**Calculated minimum optical phonon frequency and lattice parameter b of crystals of space group P2_1/m**

We calculated the minimum optical phonon frequency and lattice parameter b of 11 crystals of space group P2_1/m with PBE+D3(BJ) as implemented in VASP, and the table that follows reports the values obtained.

```
crystal    min. optical phonon at Γ (cm⁻¹)  b (Å)
In2SeS                                  33  4.056
ZnSn2O3                                 47  4.018
ZnSnO2                                  66  3.434
HfTiN2Cl2                               72  3.374
MgHgI4                                  15  4.355
Ga2SeS                                  56  3.725
Ta2O5                                   73  3.813
Al2SeS                                  64  3.665
GeSeS                                   89  3.494
ZrS3                                    79  3.609
V2O5                                    90  3.559
```

Of all the crystals listed, V2O5 shows the highest minimum optical phonon frequency (90 cm⁻¹) and MgHgI4 the lowest (15 cm⁻¹). A general tendency emerges from the data, in that a smaller lattice parameter b is usually found in crystals with a higher minimum optical phonon frequency. One pair that departs from this trend is ZrS3 and ZnSnO2. Although the minimum optical phonon frequency of ZrS3 is higher (79 cm⁻¹ compared with 66 cm⁻¹), its lattice parameter b of 3.609 Å is larger than the 3.434 Å found for ZnSnO2. The same kind of deviation also occurs for V2O5 relative to HfTiN2Cl2, where a higher minimum optical phonon frequency (90 cm⁻¹ versus 72 cm⁻¹) is accompanied by a lattice parameter b that is larger (3.559 Å versus 3.374 Å). The series Al2SeS 64 cm⁻¹, Ga2SeS 56 cm⁻¹, In2SeS 33 cm⁻¹ differs only in one element, which moves down a group of the periodic table, and the minimum optical phonon frequency drops with every step.